Calculated distance to the site's neighbours and change in volume per atom for point defects in crystals that contain manganese

The table lists distance to the site's neighbours and change in volume per atom for 8 point defects in crystals that contain manganese, all calculated with CHGNet 0.3.0 in the chgnet package.

```
crystal      crystal structure                                        defect  mean distance to neighbours (Å)  change in volume (%)
MnZn2NiTe4                Pmm2  25% P, +2% biaxial strain in the (001) plane                           2.3795               −10.311
MnNi                 CsCl type                                        25% Pt                           2.5767                 6.256
TaMnAlRu                 F-43m                                      12.5% Cu                           2.6718                 0.308
Na4Li2MnCl8             I4/mmm                    Br-doped, cell of 30 atoms                           2.8553                 1.438
MnFe3Ni12               P4/mmm                                      4.17% Co                           2.5012                −0.128
MnNi3               Cu3Au type                    Cu-doped, cell of 32 atoms                           2.5263                 0.538
MnCo2Ge                Heusler                                        25% Ni                           2.5003                 0.409
Mn3Si                    Fm-3m                    Re-doped, cell of 32 atoms                           2.5318                 0.967
```

Where the distance to the site's neighbours was larger, the change in volume per atom was mostly larger too. Against this tendency, TaMnAlRu with 12.5% Cu had a larger distance to the site's neighbours than Cu-doped MnNi3 (2.6718 Å and 2.5263 Å) but a smaller change in volume per atom (0.308 % and 0.538 %). In distance to the site's neighbours, the table spanned 2.3795 Å (MnZn2NiTe4 with 25% P) to 2.8553 Å (Br-doped Na4Li2MnCl8).